## Films that contain bismuth and their mean nearest-neighbour distance, work function, density of states near the Fermi level and net spin moment per atom

Each of the 6 films that contain bismuth below appears with its mean nearest-neighbour distance, work function, density of states near the Fermi level and net spin moment per atom, computed with PBEsol in the unnamed plane-wave code.

```
crystal             crystal structure                     film  mean nearest-neighbour distance (Å)  work function (eV)  DOS within 0.2 eV of the Fermi level (states/eV per atom)  net moment per atom (μB)
RbFe2Bi2(101)                  I4/mmm                   10.5 Å                                 2.72                 3.0                                                        0.6                     0.954
CaMnBi2(100)                   P4/nmm                    9.0 Å                                 2.84                 3.6                                                        0.7                     0.738
FeBi2(101)                     I4/mcm                    4.4 Å                                 2.56                 3.9                                                        0.9                     0.857
BiFeO3(11-20)                     R3c                    5.5 Å                                 1.93                 4.0                                                        0.5                     0.748
Fe2BiAs3(100)                       –  10 Å, Bi at the surface                                 2.36                 4.2                                                        0.7                     0.188
Ti2Cr2BiSb3(10-10)                  –  14 Å, Bi at the surface                                 2.72                 4.6                                                        0.6                     0.623
```

Crystals with a larger work function mostly have a smaller net spin moment per atom. For FeBi2(101) and CaMnBi2(100), the tendency is reversed. Although FeBi2(101) has the larger work function (3.9 eV against 3.6 eV), its net spin moment per atom of 0.857 μB is larger than that of CaMnBi2(100), 0.738 μB. Of all entries, RbFe2Bi2(101) has the largest net spin moment per atom (0.954 μB) and Fe2BiAs3(100) the smallest (0.188 μB).